Calculations with PBEsol in FLEUR gave Fermi velocities for 12 crystals of two elements. The table collects the results. These calculations start from structures relaxed with PBE+D3(BJ). Unlike the other columns, the mean atomic mass follows directly from the formula.

| crystal | structure | mean atomic mass (u) | mean Fermi velocity (×10⁵ m/s) |
|---|---|---|---|
| InN | WC type | 64.41 | 4.01 |
| BiSe | rock salt | 143.98 | 9.90 |
| MoN | WC type | 54.98 | 6.39 |
| PtTe2 | CdI2 type | 150.09 | 6.02 |
| BiSe | NiAs type | 143.98 | 8.05 |
| PtSe2 | CdI2 type | 117.67 | 4.65 |
| CuCl2 | fluorite | 44.82 | 1.75 |
| ZrTe2 | CdI2 type | 115.47 | 5.48 |
| TiSe2 | CdI2 type | 68.60 | 4.28 |
| MoN | I4/mmm | 54.98 | 4.68 |
| AuO2 | fluorite | 76.32 | 3.28 |
| AgF2 | fluorite | 48.62 | 1.05 |

The Fermi velocity ranges from 1.05 ×10⁵ m/s for AgF2 to 9.90 ×10⁵ m/s for BiSe (rock salt). A higher mean atomic mass mostly goes with a higher Fermi velocity. This is a tendency, not a strict rule. One exception is PtSe2. Its mean atomic mass of 117.67 u exceeds the 54.98 u of MoN (WC type). Its Fermi velocity, 4.65 ×10⁵ m/s, is nevertheless lower than the 6.39 ×10⁵ m/s of MoN (WC type). The comparison of AuO2 with MoN (I4/mmm) gives one more exception. The mean atomic mass is 76.32 u for AuO2 and 54.98 u for MoN (I4/mmm), so AuO2 has the higher value. The Fermi velocity is 3.28 ×10⁵ m/s for AuO2 and 4.68 ×10⁵ m/s for MoN (I4/mmm), which makes it lower for AuO2. The mean Fermi velocity is 6.72 ×10⁵ m/s for crystals that contain selenium. There are 4 of them. The remaining crystals average 4.08 ×10⁵ m/s.